### Computed formation energies: crystals that contain mercury

The formation energies of 10 crystals that contain mercury in this table come from LDA calculations in CP2K. The mean atomic mass follows directly from the composition and was not calculated.

\begin{tabular}{lrrr}
\hline
crystal & structure & mean atomic mass (u) & formation energy (eV/atom) \\
\hline
ZnHg3TeSe2S & Pm & 123.1 & -0.2723 \\
HgSiB2C & Pmn2\_1 & 52.5 & 0.4565 \\
HgPbSeS & Pmm2 & 129.7 & -0.2056 \\
Cd3HgSe4 & R3m & 106.7 & -0.4458 \\
ZrHgS3 & R-3c & 77.6 & -1.0501 \\
Mg3Hg5Te6Se2 & R3m & 125.0 & -0.4170 \\
Hg5TeSeS3 & Imm2 & 130.6 & -0.2181 \\
ZnHgSi2B4C2 & Pm & 38.9 & 0.4562 \\
Zn3HgSe4 & R3m & 89.1 & -0.5411 \\
Hg2TeSe & I-42d & 151.9 & -0.1695 \\
\hline
\end{tabular}

The mean atomic mass does not follow the formation energy in any clear way here. HgSiB2C has the highest formation energy in the table, 0.4565 eV/atom, and ZrHgS3 the lowest, -1.0501 eV/atom.